Calculations with HSE06@PBE in GPAW 26.7.0 provide the band gaps of 13 crystals of space group P-4m2 that contain selenium, which are given in the table below. All structures were first relaxed with PBEsol, and the calculations were then performed on them. The mean atomic mass is not a result of the calculations. It follows directly from the chemical formula.

| crystal | mean atomic mass (u) | band gap (eV) |
|---|---|---|
| CsKCdSe2 | 88.5 | 1.767 |
| ZrSeO | 62.1 | 1.898 |
| Cd4Te3Se | 113.9 | 1.345 |
| ZrHfSe4 | 97.6 | 1.111 |
| Pb2TeSe | 155.2 | 0.573 |
| MgZnSe2 | 61.9 | 2.816 |
| ZrHf3Se8 | 104.9 | 0.899 |
| Ca4Te3Se | 77.8 | 3.271 |
| Mg4Te3Se | 69.9 | 2.992 |
| CsKMgSe2 | 70.9 | 2.480 |
| Zn4Te3Se | 90.4 | 2.053 |
| CdPbSe2 | 119.4 | 1.273 |
| ZnCdSe2 | 83.9 | 1.720 |

The largest band gap is found for Ca4Te3Se and the smallest for Pb2TeSe. On the whole, the crystals with the larger band gap are those with the lower mean atomic mass. An exception is Ca4Te3Se. Its band gap of 3.271 eV exceeds the 1.898 eV of ZrSeO, but its mean atomic mass, 77.8 u, is higher than that of ZrSeO, 62.1 u.